This entry covers 16 films with (11-20) faces. Their surface energy, ionisation energy and band gap were calculated with r2SCAN, using the unnamed plane-wave code.

\begin{tabular}{lrrrrr}
\hline
crystal & crystal structure & film & surface energy (J/m²) & ionisation energy (eV) & band gap (eV) \\
\hline
NaCoO2(11-20) & R-3m & 10.1 Å & 2.06 & 3.63 & 0.53 \\
RbGaSbH(11-20) & P3m1 & 6.5 Å & 0.39 & 3.96 & 1.42 \\
ZrZnN2(11-20) & P3m1 & 9.8 Å & 1.57 & 4.47 & 2.53 \\
CoAgO2(11-20) & R-3m & 7.1 Å & 1.70 & 4.76 & 0.28 \\
ScInSe2(11-20) & R3m & 9.6 Å & 0.51 & 4.82 & 1.08 \\
In2CS(11-20) & R3m & 11.5 Å & 0.87 & 4.86 & 0.53 \\
AlBPN(11-20) & P3m1 & 11.1 Å & 1.38 & 5.09 & 1.85 \\
GaIn2P3(11-20) & P3m1 & 6.1 Å & 0.77 & 5.51 & 0.89 \\
Al3GaP2N2(11-20) & P3m1 & 7.0 Å & 0.55 & 5.52 & 1.83 \\
InP(11-20) & wurtzite & 8.4 Å & 0.64 & 5.61 & 1.85 \\
ZnHg2SeS2(11-20) & P3m1 & 8.3 Å & 0.19 & 5.86 & 1.31 \\
KCaCO3F(11-20) & P-6m2 & 5.2 Å & 0.52 & 5.94 & 4.69 \\
AlBiO3(11-20) & R-3 & 5.0 Å & 0.84 & 6.07 & 3.24 \\
Mg2Zn2SeS3(11-20) & P3m1 & 9.9 Å & 0.54 & 6.09 & 3.03 \\
CsIBr2(11-20) & R-3m & 6.4 Å & 0.07 & 6.44 & 2.30 \\
YAlO3(11-20) & R-3c & 8.0 Å & 1.51 & 6.71 & 4.64 \\
\hline
\end{tabular}

The ionisation energy is highest for YAlO3(11-20), with 6.71 eV. It is lowest for NaCoO2(11-20), with 3.63 eV. The ionisation energy and the band gap tend to rise together. Some crystals do not follow this. Compare ZnHg2SeS2(11-20) with ZrZnN2(11-20). The ionisation energy of ZnHg2SeS2(11-20) is higher, at 5.86 eV versus 4.47 eV. Its band gap, at 1.31 eV versus 2.53 eV, is smaller all the same. One more exception comes from In2CS(11-20) and RbGaSbH(11-20). Although the ionisation energy of In2CS(11-20) is higher at 4.86 eV, compared with 3.96 eV for RbGaSbH(11-20), the band gap of In2CS(11-20) is smaller at 0.53 eV, compared with 1.42 eV for RbGaSbH(11-20). The ionisation energy hardly separates ZnHg2SeS2(11-20) (5.86 eV) from KCaCO3F(11-20) (5.94 eV). The band gap does, with 1.31 eV against 4.69 eV.